Using GPAW with PBEsol, we obtained the density, band gap and formation energy of 6 crystals that contain tellurium, listed in the table below. Band gaps calculated with PBEsol are usually smaller than measured ones.

| crystal | density (g/cm³) | band gap (eV) | formation energy (eV/atom) |
|---|---|---|---|
| FeSbTe2S2 (P-6m2) | 6.409 | 0.00 | -0.02 |
| NbAg3Te2S2 (Cmm2) | 5.836 | 0.00 | -0.19 |
| CdHgTeSe (Pmm2) | 6.891 | 0.00 | -0.32 |
| FeTeS (Pmn2_1) | 7.184 | 0.33 | -0.42 |
| Zn2Pb2TeSe3 (Pm) | 6.775 | 0.61 | -0.45 |
| Li3TaTe2Se2 (Cc) | 3.956 | 1.98 | -0.78 |

Crystals with a higher formation energy mostly have a smaller band gap. Crystals that contain sulfur (3 in the table) reach a mean band gap of 0.11 eV, compared with 0.86 eV for the rest.